### A table of net spin moment per atom and volume per atom for crystals that contain iron

The table below lists the net spin moment per atom and volume per atom of 7 crystals that contain iron, calculated with PBE in VASP.

```
crystal,structure,net moment per atom (μB),volume per atom (Å³)
Y5Fe4Si6,Immm,0.48,17.99
TaFeSi,Pnma,0.00,13.42
TaNb2FeC2,P6_3/mmc,0.00,12.93
Fe7Co3NiPd3,P4mm,1.89,12.50
BaCd3Fe8,I4_1/amd,1.68,17.32
MnFe2Pt9,P4/mmm,1.08,15.00
YFe3,R-3m,1.38,15.12
```

Sorting by volume per atom does not sort the crystals by net spin moment per atom in any clear way, so the two seem unrelated in this table.